**Computed minimum direct gaps for a set of crystals of three elements**

For 15 crystals of three elements, the minimum direct gaps were calculated with QSGW in VASP 6.6.1. The results follow. The crystal structures were relaxed beforehand with r2SCAN. The column of mean atomic mass derives from composition alone.

| crystal | minimum direct gap (eV) | mean atomic mass (u) |
|---|---|---|
| TiAl2Ru (F-43m) | 0.810 | 50.7 |
| MgWN2 (P6_3/mmc) | 2.537 | 59.0 |
| Zr2CN4 (P-3m1) | 3.818 | 35.8 |
| ScAsO4 (Cmmm) | 4.072 | 30.6 |
| ScPO4 (Cmmm) | 4.638 | 23.3 |
| ZnSnO3 (R-3) | 4.727 | 46.4 |
| Mg2SeS (P-4m2) | 5.144 | 39.9 |
| YCuO2 (P6_3/mmc) | 5.290 | 46.1 |
| LiGaS2 (I-42d) | 5.372 | 35.2 |
| Ca2CdO3 (P-3m1) | 5.394 | 40.1 |
| Ca2SeS (P-4m2) | 5.439 | 47.8 |
| LiYS2 (I-42d) | 5.457 | 40.0 |
| LiAlS2 (I-42d) | 5.731 | 24.5 |
| BaZrO3 (cubic perovskite) | 5.982 | 55.3 |
| SiGeO4 (I4_1md) | 7.200 | 27.5 |

Of all entries, SiGeO4 has the largest minimum direct gap, at 7.200 eV. TiAl2Ru has the smallest, at 0.810 eV. Within this set, the minimum direct gap does not follow the mean atomic mass in any recognizable way.